# Results for point defects in crystals that contain iridium, density of states near the Fermi level, distance to the site's neighbours and change in volume per atom

Below you'll find density of states near the Fermi level, distance to the site's neighbours and change in volume per atom of 9 point defects in crystals that contain iridium, as calculated with PBEsol in VASP 6.6.1.

| crystal | crystal structure | defect | DOS within 0.4 eV of the Fermi level (states/eV per atom) | mean distance to neighbours (Å) | change in volume (%) |
|---|---|---|---|---|---|
| PtIrO4 | Cmmm | N-doped, cell of 24 atoms | 0.517 | 1.9428 | −0.22 |
| IrRuO4 | Cmmm | P-doped, −1.5% biaxial strain in the (100) plane, cell of 24 atoms | 0.509 | 2.1275 | 3.95 |
| Co3Ir | P-6m2 | 25% Mn | 1.234 | 2.5492 | −2.66 |
| Al5Co2Ni2Ir | R3m | 5% Sn | 0.557 | 2.5617 | 1.35 |
| LiIr3 | Imm2 | 6.67% Pd | 0.660 | 2.6751 | 0.05 |
| Pt3IrSi4 | Pm | 8.33% Ag | 0.229 | 2.6756 | 0.54 |
| Al2CoIr | P4/mmm | 6.25% Ga | 0.328 | 2.6978 | 0.13 |
| Hf2Ir | I4/mcm | 12.5% Ag | 1.040 | 2.8157 | 0.12 |
| YIr2 | cubic Laves | Zr-doped, cell of 24 atoms | 0.745 | 3.1050 | −0.71 |

For Co3Ir with 25% Mn the change in volume per atom is −2.66 %, the smallest in the set, whereas P-doped IrRuO4 reaches 3.95 %, the largest. In general, a larger change in volume per atom goes with a lower density of states near the Fermi level in this table. Not every crystal follows the trend. For P-doped IrRuO4 the change in volume per atom is 3.95 %, larger than the 0.54 % of Pt3IrSi4 with 8.33% Ag, and still its density of states near the Fermi level (0.509 states/eV per atom) is higher than that of Pt3IrSi4 with 8.33% Ag (0.229 states/eV per atom).